### A table of crystals of space group Pmma that contain germanium with their net spin moment per atom, volume per atom and lattice parameter b

Below are the net spin moment per atom, volume per atom and lattice parameter b of 8 crystals of space group Pmma that contain germanium. We calculated them with PBE, using VASP 6.6.1. The mean atomic mass is not a calculated result. It follows directly from the formula.

```
crystal,mean atomic mass (u),net moment per atom (μB),volume per atom (Å³),b (Å)
Co2AuGe2,92.02,0.03,14.5,3.85
Ca2Co2NiGe2,57.43,0.04,18.1,3.94
Ca2Ni3Ge2,57.36,0.00,18.1,4.01
Ca2Fe3Ge2,56.14,0.74,18.9,4.01
Ca2Co3Ge2,57.46,0.46,18.4,4.04
Fe2AuGe2,90.78,0.76,15.1,4.10
Ca2Mn3Ge2,55.75,0.00,20.4,4.17
Co2SiGe,54.65,0.27,12.2,4.47
```

There is no clear link between net spin moment per atom and mean atomic mass in this table.